## Longitudinal speed of sound, mean nearest-neighbour distance and Young's modulus in a set of crystals that contain selenium

All values in the table are calculated results: the longitudinal speed of sound, mean nearest-neighbour distance and Young's modulus of 8 crystals that contain selenium, obtained with PBE in GPAW.

| crystal | longitudinal speed of sound (km/s) | mean nearest-neighbour distance (Å) | Young's modulus (GPa) |
|---|---|---|---|
| Ge3PbSe4 (Pm-3m) | 4.1 | 2.9106 | 90.9 |
| Pb6SeS5 (C2/m) | 3.5 | 2.9948 | 74.5 |
| Pb4SeS3 (Pm-3m) | 3.4 | 3.0303 | 71.9 |
| GeSnTeSe (R3m) | 3.2 | 2.8666 | 53.2 |
| In2CdSe4 (spinel) | 3.6 | 2.7142 | 45.0 |
| MgSe (zinc blende) | 4.6 | 2.5943 | 43.4 |
| Cd4TeSe3 (P-43m) | 3.4 | 2.7090 | 39.7 |
| Cd4Te2SeS (Pmm2) | 3.4 | 2.6814 | 39.5 |

When we compare the mean nearest-neighbour distance with the Young's modulus, we see that a larger mean nearest-neighbour distance usually comes with a higher Young's modulus. This does not hold for Pb4SeS3 and Ge3PbSe4, though: the mean nearest-neighbour distance of Pb4SeS3 is larger (3.0303 Å compared with 2.9106 Å), yet its Young's modulus is lower than that of Ge3PbSe4 (71.9 GPa compared with 90.9 GPa). The mean nearest-neighbour distance ranges from 2.5943 Å for MgSe up to 3.0303 Å for Pb4SeS3.